This table lists 7 point defects in crystals that contain tellurium. For each one it gives the distance to the site's neighbours and maximum gap near the Fermi level. All values were calculated with LDA in CP2K 2026.2.

| crystal | crystal structure | defect | mean distance to neighbours (Å) | max. gap near the Fermi level (eV) |
|---|---|---|---|---|
| PbTe | rock salt | Bi-doped, cell of 32 atoms | 3.16 | 0.361 |
| GeTe | R3m | I-doped, cell of 32 atoms | 3.08 | 0.394 |
| BiSbTe3 | – | 14.3% Pb, sheet | 3.19 | 0.543 |
| Sn3TeSe8 | – | Bi-doped, sheet, cell of 36 atoms | 2.90 | 0.282 |
| Sb2TeSe2 | R3m | 25% I, −1% biaxial strain in the (0001) plane | 3.12 | 0.261 |
| K4TeSe | R-3m | 14.3% I | 3.56 | 1.849 |
| Ge4SnTe4S | R3m | 8.33% Br | 2.94 | 0.344 |

Now compare the distance to the site's neighbours with the maximum gap near the Fermi level. A larger distance to the site's neighbours mostly comes with a larger maximum gap near the Fermi level. The trend isn't perfect. Compare Sb2TeSe2 with 25% I with Ge4SnTe4S with 8.33% Br. Distance to the site's neighbours: 3.12 Å and 2.94 Å. Maximum gap near the Fermi level: 0.261 eV and 0.344 eV. So Sb2TeSe2 with 25% I has the larger distance to the site's neighbours, but its maximum gap near the Fermi level is smaller. Which crystal has the largest maximum gap near the Fermi level? That's K4TeSe with 14.3% I, at 1.849 eV. The smallest belongs to Sb2TeSe2 with 25% I, at 0.261 eV.